Density and mean nearest-neighbour distance of crystals of space group P3m1 that contain nitrogen: calculated values

Calculations were carried out with SevenNet 0.13.0 at the SevenNet-0 level for 12 crystals of space group P3m1 that contain nitrogen. The density and mean nearest-neighbour distance obtained are listed below. Unlike the other quantities, the mean atomic mass follows from the composition alone and was not obtained from the calculations.

```
crystal     density (g/cm³)  mean atomic mass (u)  mean nearest-neighbour distance (Å)
AlBN2                  3.31                 16.45                               1.6438
AlB3Sb2N2              5.33                 41.37                               1.8753
Sc3BN4                 3.29                 25.21                               1.9059
Al5GaN6                3.69                 24.06                               1.9088
Al2WMoN4               6.96                 48.72                               1.9248
ScAl3N4                3.28                 22.74                               1.9251
Al3Ga2InN6             4.90                 34.94                               1.9382
In3BN4                 6.23                 51.41                               1.9477
YSc3In4N8              5.24                 49.69                               2.1481
Ga3SbN2                5.89                 59.82                               2.1490
YSc2Ga3N6              5.84                 39.34                               2.2138
Zr3HfCN3               8.50                 63.27                               2.2939
```

Where the mean nearest-neighbour distance is larger, the mean atomic mass is mostly higher too. Not every pair fits. For ScAl3N4 the mean nearest-neighbour distance is 1.9251 Å and the mean atomic mass is 22.74 u. For AlB3Sb2N2 they are 1.8753 Å and 41.37 u. The mean atomic mass of ScAl3N4 is lower, although its mean nearest-neighbour distance is larger. For Sc3BN4 and Al2WMoN4, the mean nearest-neighbour distance is nearly identical (1.9059 Å and 1.9248 Å), but the mean atomic mass differs markedly (25.21 u and 48.72 u). The largest mean nearest-neighbour distance in the table is found for Zr3HfCN3 (2.2939 Å), and the smallest for AlBN2 (1.6438 Å).